I ran r2SCAN calculations in the unnamed code for 8 films with (11-20) faces and collected their surface energy relative to the bulk and H2 and electron affinity in the table below.

| crystal | crystal structure | film | surface energy against bulk and H2 (J/m²) | electron affinity (eV) |
|---|---|---|---|---|
| GeSn3(11-20) | P3m1 | 6.8 Å, H-capped | 0.41 | 3.4 |
| Ge3Sn(11-20) | P3m1 | 8.3 Å, H-capped | 0.31 | 3.4 |
| GeSn(11-20) | P3m1 | 8.6 Å, H-capped | 0.30 | 3.8 |
| SiGe3Sn2(11-20) | P3m1 | 6.3 Å, H-capped | 0.28 | 3.3 |
| SiGe(11-20) | P-6m2 | 9.8 Å, H-capped | 0.24 | 3.2 |
| Si2Ge3Sn(11-20) | P3m1 | 4.0 Å, H-capped | 0.22 | 2.8 |
| Si2GeSn(11-20) | P3m1 | 8.1 Å, H-capped | 0.19 | 3.2 |
| Si3Sn(11-20) | P3m1 | 10.0 Å, H-capped | 0.09 | 3.3 |

GeSn3(11-20) has the highest surface energy relative to the bulk and H2 in the table, 0.41 J/m², and Si3Sn(11-20) has the lowest surface energy relative to the bulk and H2, 0.09 J/m². As a rule in this table, a higher surface energy relative to the bulk and H2 goes together with a larger electron affinity. An exception is SiGe(11-20): its surface energy relative to the bulk and H2 is higher than that of Si3Sn(11-20) (0.24 J/m² against 0.09 J/m²), yet its electron affinity is smaller (3.2 eV against 3.3 eV). Mean surface energy relative to the bulk and H2: 0.20 J/m² for the 5 crystals that contain silicon, 0.34 J/m² for the others.